# Results for crystals of space group Pmm2: density, volume per atom, Drude plasma energy and lattice parameter c

This table covers 8 crystals of space group Pmm2. Their density, volume per atom, Drude plasma energy and lattice parameter c come from PBEsol calculations run in the unnamed code.

| crystal | density (g/cm³) | volume per atom (Å³) | Drude plasma energy (eV) | c (Å) |
|---|---|---|---|---|
| Ag3Au | 12.907 | 16.74 | 8.177 | 4.99 |
| Cu3Au | 12.435 | 12.94 | 7.699 | 4.52 |
| TaWC2 | 14.979 | 10.78 | 5.095 | 5.12 |
| NbWC2 | 11.576 | 10.79 | 5.031 | 5.14 |
| VWC2 | 11.098 | 9.68 | 4.982 | 4.92 |
| TaNbCN | 11.372 | 10.95 | 4.599 | 5.14 |
| TiWC2 | 10.198 | 10.41 | 4.453 | 5.12 |
| GaSbAsN | 6.099 | 19.09 | 3.550 | 4.99 |

Ag3Au has the highest Drude plasma energy, 8.177 eV, while GaSbAsN has the lowest, 3.550 eV. Where the Drude plasma energy is higher, the density is usually higher too. Compare Ag3Au with TaWC2: the Drude plasma energy is 8.177 eV against 5.095 eV, while the density is 12.907 g/cm³ against 14.979 g/cm³, so Ag3Au has the lower density despite the higher Drude plasma energy.